What follows is a table of volume per atom, density and formation energy for 10 crystals of three elements, computed with r2SCAN in VASP. The mean atomic mass is fixed by the formula, so it is not something the calculations produced.

| crystal | structure | volume per atom (Å³) | density (g/cm³) | formation energy (eV/atom) | mean atomic mass (u) |
|---|---|---|---|---|---|
| Zr4GeSb7 | Pm | 23.532 | 7.585 | −0.64 | 107.5 |
| MnCdS2 | P-3m1 | 19.108 | 5.029 | −0.85 | 57.9 |
| AgHg4Pd4 | I4/mmm | 17.922 | 13.753 | −0.12 | 148.4 |
| Ni2AuBi | F-43m | 16.489 | 13.175 | 0.40 | 130.8 |
| HfTiC | R3m | 14.727 | 8.959 | −0.77 | 79.5 |
| GdLuO3 | P-3m1 | 13.494 | 9.358 | −3.77 | 76.0 |
| NbVC | P3m1 | 12.502 | 6.901 | −0.55 | 52.0 |
| TaAlO4 | Cmc2_1 | 11.882 | 6.334 | −2.99 | 45.3 |
| TaNbO4 | Cmmm | 11.792 | 7.929 | −2.82 | 56.3 |
| Ga2CdO4 | spinel | 11.518 | 6.505 | −1.88 | 45.1 |

Zr4GeSb7 has the largest volume per atom in the table, at 23.532 Å³. The smallest volume per atom belongs to Ga2CdO4, at 11.518 Å³. As a rough guide, the crystals whose mean atomic mass is higher are mostly also the ones whose volume per atom is larger. Compare AgHg4Pd4 with Zr4GeSb7: the mean atomic mass is 148.4 u for AgHg4Pd4 and 107.5 u for Zr4GeSb7, so AgHg4Pd4 has the higher mean atomic mass. Even so, its volume per atom of 17.922 Å³ is smaller than the 23.532 Å³ of Zr4GeSb7. The 4 crystals that contain oxygen have a mean volume per atom of 12.171 Å³, the others one of 17.380 Å³.